## Table of birefringence and effective electron mass for crystals that contain oxygen

The table lists 10 crystals that contain oxygen with their birefringence and effective electron mass. All values were calculated with PBEsol in VASP 6.6.1.

| crystal | structure | birefringence, extraordinary less ordinary index | electron mass (mₑ) |
|---|---|---|---|
| MgZnGa4O8 | F-43m | 0.00 | 0.3 |
| CaAlPO | P6_3mc | −0.38 | 0.3 |
| SrTaSbO6 | F-43m | 0.00 | 0.4 |
| ScGaO3 | P3m1 | −0.27 | 0.4 |
| Ca4S3O | Pm-3m | 0.00 | 0.4 |
| LaClO | P4/nmm | −0.05 | 0.7 |
| Ca2TaAlO6 | Fm-3m | 0.00 | 0.7 |
| YScO3 | P3m1 | −0.07 | 1.0 |
| Ba2ZnWO6 | Fm-3m | 0.00 | 1.4 |
| Mg2TiSiO6 | R3 | −0.19 | 2.1 |

We see no clear link between the birefringence and the effective electron mass in these data.